## Calculated effective electron mass, elastic constant C13 and electronic permittivity for crystals that contain scandium

The table holds calculated effective electron mass, elastic constant C13 and electronic permittivity. It covers 8 crystals that contain scandium. The calculations used PBEsol in VASP.

```
crystal     structure  electron mass (mₑ)  C13 (GPa)  electronic relative permittivity
Sc4InN5          I4/m               0.553      120.4                             10.07
YScIn2N4         R-3m               0.373       98.5                              9.03
Sc2Al3InN6      P-3m1               0.453       94.4                              7.79
ScInN2            R3m               0.201       90.2                              7.12
Sc2CuAgO4       P-6m2               0.769       98.8                              6.10
ScAgO2           R-3m               0.582       90.8                              6.08
ScAl2Ga3N6      P-4m2               0.281      146.5                              5.72
ScAl2GaN4       P-42m               0.312      151.6                              5.70
```

Sc2CuAgO4 has the largest effective electron mass in the table, 0.769 mₑ. ScInN2 has the smallest effective electron mass, 0.201 mₑ. The effective electron mass does not predict the electronic permittivity here. No clear tendency is visible.